The table lists the band gap, volume per atom and density of 11 crystals that contain boron, as calculated at the r2SCAN+D3(BJ) level with VASP 6.6.1. The column for the mean atomic mass is given by the formula and does not depend on the calculations.

| crystal | band gap (eV) | mean atomic mass (u) | volume per atom (Å³) | density (g/cm³) |
|---|---|---|---|---|
| AlGa2BN4 (Pmm2) | 2.64 | 29 | 12.0 | 4.039 |
| GaB3PN3 (Pmm2) | 1.82 | 22 | 11.7 | 3.101 |
| AlB3P4 (C2/m) | 0.00 | 23 | 16.3 | 2.335 |
| InB3PN3 (Pmm2) | 0.46 | 28 | 12.4 | 3.695 |
| GaB5As6 (Pmm2) | 0.55 | 48 | 14.8 | 5.349 |
| B2SbAs (P-4m2) | 0.94 | 55 | 15.7 | 5.782 |
| AlBP2 (Pmm2) | 0.72 | 25 | 19.9 | 2.083 |
| InBP2 (P-4m2) | 0.43 | 47 | 17.6 | 4.428 |
| AlB3N4 (Pmm2) | 2.97 | 14 | 10.3 | 2.320 |
| GaB2PN2 (P3m1) | 0.00 | 25 | 9.4 | 4.445 |
| Al3B5As8 (P3m1) | 0.00 | 46 | 16.8 | 4.546 |

A tendency is observed for the density to be higher where the mean atomic mass is higher. AlBP2 goes against this: its mean atomic mass is higher than that of GaB3PN3 (25 u against 22 u), yet its density is lower (2.083 g/cm³ against 3.101 g/cm³).

The lower density of AlBP2 compared with GaB3PN3 is obtained despite its heavier atoms. The reason is the volume per atom, which is 19.9 Å³ for AlBP2 and 11.7 Å³ for GaB3PN3. Density being mean atomic mass over volume per atom, the difference in volume decides the result. An exception is likewise recorded for AlGa2BN4 relative to GaB2PN2. The higher mean atomic mass belongs to AlGa2BN4, at 29 u against 25 u, yet a density of 4.039 g/cm³ is obtained for AlGa2BN4, which is lower than the 4.445 g/cm³ of GaB2PN2. Although heavier atoms are found in AlGa2BN4 than in GaB2PN2, AlGa2BN4 is the less dense of the two. This is explained by the space the atoms occupy: the volume per atom is 12.0 Å³ for AlGa2BN4 against 9.4 Å³ for GaB2PN2. As density is the mean atomic mass divided by the volume per atom, the larger volume outweighs the heavier atoms. The density ranges from 2.083 g/cm³ for AlBP2 to 5.782 g/cm³ for B2SbAs. When the crystals are divided according to whether they contain arsenic, mean densities of 5.226 g/cm³ (for the 3 that do) and 3.306 g/cm³ (for the others) are found.